Table of band gap, density and mean nearest-neighbour distance for crystals of space group Amm2 that contain phosphorus

The table lists the band gap, density and mean nearest-neighbour distance of 16 crystals of space group Amm2 that contain phosphorus, calculated with LDA in CP2K. The mean atomic mass column is derived from the formula, not from the calculations. These results do not establish that every crystal listed can be synthesised. Some of the crystals are known only from calculations.

```
crystal,band gap (eV),density (g/cm³),mean atomic mass (u),mean nearest-neighbour distance (Å)
In4As3P,0.00,5.508,89.4,2.58
AlB5P6,0.00,2.242,22.2,1.87
Al4P3N,0.00,2.607,26.9,2.13
Ga2In2Sb3P,0.00,5.582,95.7,2.56
In8As5P3,0.00,5.411,86.6,2.57
Ga2PN,0.00,4.463,46.1,1.98
GaB5P2N4,0.19,2.829,20.1,1.55
AlB3P4,0.30,2.833,22.9,2.01
Cd2Ag2AsPO8,0.47,6.424,48.2,1.80
GaIn3P4,0.48,4.740,67.3,2.44
Ga2In2AsP3,0.51,4.881,67.1,2.41
B4SbP3,0.51,4.192,32.2,1.97
AlBP2,0.70,2.242,24.9,1.98
Ga8As5P3,0.87,5.013,64.1,2.38
AlIn3P4,1.01,4.360,61.9,2.44
Al2Ga2AsP3,1.28,3.668,45.2,2.35
```

The 3 crystals that contain nitrogen have a mean band gap of 0.06 eV. The others have a mean band gap of 0.47 eV. Sorting by the band gap gives no clear order in the density.